# Calculated distance to the site's neighbours, change in volume per atom and substitution energy of point defects in crystals that contain nitrogen

The table lists the distance to the site's neighbours, change in volume per atom and substitution energy of 6 point defects in crystals that contain nitrogen, calculated with HSE06 in the unnamed plane-wave code.

| crystal | crystal structure | defect | mean distance to neighbours (Å) | change in volume (%) | substitution energy (eV) |
|---|---|---|---|---|---|
| TiN | rock salt | Lu-doped, cell of 32 atoms | 2.21 | 2.689 | 0.8 |
| MoN | P6_3mc | Ag-doped, cell of 32 atoms | 2.31 | 1.865 | 4.7 |
| NbN | NiAs type | Pt-doped, cell of 36 atoms | 2.36 | 0.765 | 5.6 |
| ZrN | rock salt | Ta-doped, cell of 54 atoms | 2.24 | -0.501 | 1.9 |
| Zr3SiGe2N8 | Imm2 | Nb-doped, cell of 28 atoms | 2.13 | -0.849 | 1.4 |
| ZrHfN2 | P-6m2 | W-doped, cell of 36 atoms | 2.21 | -1.142 | 3.7 |

Lu-doped TiN sits at the bottom of the substitution energy range with 0.8 eV, and Pt-doped NbN at the top with 5.6 eV. Crystals with a larger distance to the site's neighbours tend to have a higher substitution energy as well. Compared with Nb-doped Zr3SiGe2N8, Lu-doped TiN has a larger distance to the site's neighbours (2.21 Å versus 2.13 Å) and yet a lower substitution energy (0.8 eV versus 1.4 eV).

The energies listed are for neutral defects. Atoms removed or added are exchanged with the pure elements.